### Table of calculated defect formation energy and outward shift of the neighbours for point defects in crystals that contain aluminium

The following table contains 19 point defects in crystals that contain aluminium. For each, the defect formation energy and outward shift of the neighbours were computed with PET-MAD-S 1.6 in UPET.

| crystal | crystal structure | defect | defect formation energy (eV) | mean outward shift of neighbours (Å) |
|---|---|---|---|---|
| Ti2AlN | P6_3/mmc | Al-on-N antisite, cell of 32 atoms | 9.05 | 0.226 |
| Al10CuPt4 | I4/mmm | Pt vacancy (site 1 of 2), cell of 29 atoms | 3.91 | -0.029 |
| Ca2Al7Cu | P4mm | Ca vacancy (next to 12 Al and 4 Cu), cell of 39 atoms | 3.12 | -0.029 |
| Al6CoNiCu2 | P3m1 | Al vacancy (next to 6 Al, 3 Co and 3 Cu), cell of 29 atoms | 2.96 | -0.036 |
| Al3Pt2 | P-3m1 | Al vacancy (6-fold site), cell of 29 atoms | 2.38 | -0.023 |
| TiNbAl6 | Cmmm | Al vacancy (site 2 of 3), cell of 47 atoms | 2.36 | -0.022 |
| TiAl | P4/mmm | Ti-on-Al antisite, cell of 32 atoms | 2.26 | -0.006 |
| Al5GaAs3N3 | P3m1 | Al-on-As antisite (next to 1 Al and 3 Ga), cell of 48 atoms | 2.20 | 0.042 |
| Al2BiSb | P-4m2 | Al-on-Bi antisite, cell of 32 atoms | 2.06 | -0.166 |
| Al3GaIn2N6 | Cm | Ga-on-Al antisite (site 3 of 3), cell of 36 atoms | 1.88 | 0.048 |
| Al2CuRh | P4/mmm | Al vacancy, cell of 31 atoms | 1.66 | -0.028 |
| AlRu | CsCl type | Al-on-Ru antisite, cell of 32 atoms | 1.49 | 0.103 |
| Ba3Al2Si2 | Immm | Al vacancy, cell of 34 atoms | 1.43 | 0.213 |
| Al2Cu | I4/mcm | Al vacancy, cell of 23 atoms | 1.39 | -0.022 |
| Al4CuRu | P4/mmm | Ru-on-Al antisite, cell of 24 atoms | 1.05 | -0.149 |
| AlGaCu | half-Heusler | Cu-on-Ga antisite, cell of 24 atoms | 0.78 | 0.018 |
| ZrAl2 | P6_3/mmc | Al-on-Zr antisite, cell of 36 atoms | 0.17 | 0.007 |
| AlGaSbAs | R3m | Al-on-Ga antisite, cell of 28 atoms | -0.06 | 0.005 |
| AlGa3As3P | R3m | P-on-As antisite (next to 1 Al and 3 Ga), cell of 32 atoms | -0.14 | -0.049 |

Sorting the crystals by defect formation energy does not bring out any consistent trend in the outward shift of the neighbours. The largest outward shift of the neighbours in the table belongs to the Al-on-N antisite in Ti2AlN (0.226 Å), the smallest to the Al-on-Bi antisite in Al2BiSb (-0.166 Å). The mean outward shift of the neighbours is 0.105 Å for the 3 crystals that contain nitrogen and -0.013 Å for all other crystals in the table. Only neutral defects are considered, and the energies refer to exchange of atoms with the pure elements.